Mean nearest-neighbour distance, surface energy and minimum direct gap for a set of films with (100) faces

For 8 films with (100) faces, the table gives the mean nearest-neighbour distance, surface energy and minimum direct gap as obtained from PBEsol calculations carried out with GPAW 26.7.0.

```json
[
  {"crystal": "ZrGeO4(100)", "crystal structure": "I-4m2", "film": "5.7 Å", "mean nearest-neighbour distance (Å)": 1.865, "surface energy (J/m²)": 0.8, "minimum direct gap (eV)": 2.78},
  {"crystal": "TeSe5(100)", "crystal structure": "C2", "film": "21.0 Å", "mean nearest-neighbour distance (Å)": 2.461, "surface energy (J/m²)": 0.4, "minimum direct gap (eV)": 0.56},
  {"crystal": "Te2Se(100)", "crystal structure": "C2", "film": "7.2 Å", "mean nearest-neighbour distance (Å)": 2.631, "surface energy (J/m²)": 0.2, "minimum direct gap (eV)": 0.85},
  {"crystal": "LiAlBr4(100)", "crystal structure": "Cmmm", "film": "8.4 Å", "mean nearest-neighbour distance (Å)": 2.416, "surface energy (J/m²)": 0.4, "minimum direct gap (eV)": 1.47},
  {"crystal": "HfO2(100)", "crystal structure": "Pca2_1", "film": "10.4 Å", "mean nearest-neighbour distance (Å)": 2.007, "surface energy (J/m²)": 1.7, "minimum direct gap (eV)": 4.11},
  {"crystal": "SrAlGaSe4(100)", "crystal structure": "P4/nbm", "film": "11.5 Å", "mean nearest-neighbour distance (Å)": 2.520, "surface energy (J/m²)": 0.3, "minimum direct gap (eV)": 2.15},
  {"crystal": "NaGeNO(100)", "crystal structure": "Pca2_1", "film": "8.4 Å", "mean nearest-neighbour distance (Å)": 1.888, "surface energy (J/m²)": 1.1, "minimum direct gap (eV)": 2.25},
  {"crystal": "Al4GaAs5(100)", "crystal structure": "Imm2", "film": "8.0 Å", "mean nearest-neighbour distance (Å)": 2.441, "surface energy (J/m²)": 0.8, "minimum direct gap (eV)": 1.08}
]
```

Of the crystals listed, HfO2(100) has the largest minimum direct gap, 4.11 eV, and TeSe5(100) the smallest, 0.56 eV. There is a general tendency in the table for the minimum direct gap to be smaller when the mean nearest-neighbour distance is larger. The trend does not hold for SrAlGaSe4(100) and Al4GaAs5(100). With 2.520 Å, SrAlGaSe4(100) has the larger mean nearest-neighbour distance (against 2.441 Å for Al4GaAs5(100)), but its minimum direct gap is larger: 2.15 eV against 1.08 eV. Among the entries, 3 crystals contain oxygen. Their minimum direct gap averages 3.05 eV, while the others average 1.22 eV.